MACE 0.3.16 calculations with MACE-MPA-0+D3(BJ) gave the volume per atom and formation energy of the 9 crystals of space group P3m1 tabulated below. Such calculations leave open whether all of these crystals can be made, and some have never existed beyond paper.

| crystal | volume per atom (Å³) | formation energy (eV/atom) |
|---|---|---|
| Al4Te2SeS | 26.376 | -0.496 |
| GaIn3Se3S | 28.207 | -0.535 |
| SiSn7 | 32.225 | 0.054 |
| ZrSi3O8 | 20.113 | -2.932 |
| K2NaNb3S9 | 22.959 | -1.001 |
| ZnHgO2 | 14.703 | -0.911 |
| Si3GeO8 | 18.112 | -2.628 |
| HfSnS4 | 21.861 | -1.126 |
| ZrHfSO | 14.700 | -1.900 |

The formation energy ranges from -2.932 eV/atom for ZrSi3O8 to 0.054 eV/atom for SiSn7. Where the volume per atom is larger, the formation energy is mostly higher as well.

ZrSi3O8 and ZnHgO2 run against the tendency. ZrSi3O8 has the larger volume per atom, 20.113 Å³ against 14.703 Å³, yet the lower formation energy, -2.932 eV/atom against -0.911 eV/atom. Mean formation energy: -2.093 eV/atom for the 4 crystals that contain oxygen, -0.621 eV/atom for the rest.